For 9 crystals of four elements, the longitudinal speed of sound and bulk modulus are given in the following table. The values were obtained from calculations with PET-OMat-S in UPET.

<table>
<tr><th>crystal</th><th>structure</th><th>longitudinal speed of sound (km/s)</th><th>bulk modulus (GPa)</th></tr>
<tr><td>NbAg2BiO6</td><td>R-3</td><td>5.2</td><td>136.1</td></tr>
<tr><td>YHf3Mn3Ge6</td><td>P6mm</td><td>4.5</td><td>100.8</td></tr>
<tr><td>V2CoNiSi2</td><td>R3m</td><td>7.3</td><td>179.8</td></tr>
<tr><td>Mg2BeCd2Te5</td><td>R3m</td><td>3.4</td><td>36.7</td></tr>
<tr><td>Zr3Hf2NbN6</td><td>P3m1</td><td>6.8</td><td>246.9</td></tr>
<tr><td>Mg3Zn3Se4S2</td><td>P-4m2</td><td>4.7</td><td>53.3</td></tr>
<tr><td>MgPbTeSe</td><td>R3m</td><td>3.4</td><td>44.4</td></tr>
<tr><td>PdPt3Si2Ge2</td><td>Pm</td><td>4.4</td><td>149.1</td></tr>
<tr><td>MgZnC2N4</td><td>I2_12_12_1</td><td>5.9</td><td>63.8</td></tr>
</table>

The highest bulk modulus in the table is found for Zr3Hf2NbN6 (246.9 GPa), and the lowest bulk modulus for Mg2BeCd2Te5 (36.7 GPa). As a rule, crystals with a higher bulk modulus are seen to have a higher longitudinal speed of sound as well, although there are exceptions. Not all crystals follow the trend, as PdPt3Si2Ge2 and MgZnC2N4 show. The bulk modulus is higher for PdPt3Si2Ge2 (149.1 GPa versus 63.8 GPa), but the longitudinal speed of sound of PdPt3Si2Ge2, 4.4 km/s, is lower than that of MgZnC2N4, 5.9 km/s. A mean bulk modulus of 49.5 GPa is found for the 4 crystals that contain magnesium, and one of 162.5 GPa for all the others.